The elastic constant C11 and bulk modulus of 9 crystals of space group I-4 that contain tellurium were calculated with SevenNet-l3i5, using SevenNet, and are collected in the table. The mean atomic mass needs no calculation beyond the formula itself.

```
crystal	C11 (GPa)	mean atomic mass (u)	bulk modulus (GPa)
ZnHg4Te4Se	51.4	145.71	37
AlGaCdTe4	33.5	102.79	24
ZnGaInTe4	42.1	108.62	28
AlTlCdTe4	31.7	122.02	23
ScAlCdTe4	31.9	99.25	22
AlInCu2Te4	62.1	97.41	46
MgHg4Te4Se	48.7	141.60	36
CdHg4Te4Se	47.6	150.41	35
Sc2CdTe4	27.7	101.82	21
```

Crystals with a higher bulk modulus mostly have a higher elastic constant C11 as well. AlTlCdTe4 and ScAlCdTe4 go against this: AlTlCdTe4 has the higher bulk modulus (23 GPa against 22 GPa), yet its elastic constant C11 is lower (31.7 GPa against 31.9 GPa).